### Calculated net spin moment per atom and band gap for sheets that contain sulfur

For 7 sheets that contain sulfur the table gives net spin moment per atom and band gap, each value calculated at the r2SCAN level with the unnamed code. The geometries used here come from an earlier relaxation with PBE+D3(BJ).

```
crystal	form	net moment per atom (μB)	band gap (eV)
MnS2	turned 180°, S over Mn	1.00	0.24
Cr2MoS6	2 layers	0.33	0.00
NbVSnS6	2 layers	0.19	0.00
MgTiP2S6	2 layers	0.20	0.31
NiPS3	2 layers	0.40	0.74
VSnS4	single layer	0.17	0.00
HfVS4	single layer	0.17	0.00
```

The band gap and the net spin moment per atom go the same way on the whole, in that the larger the one, the larger the other, as a rule rather than without fail. An exception is MgTiP2S6: its band gap is larger than that of MnS2 (0.31 eV against 0.24 eV), yet its net spin moment per atom is smaller (0.20 μB against 1.00 μB). Of the crystals here, 3 contain vanadium. Their mean net spin moment per atom is 0.18 μB, against 0.48 μB for the others.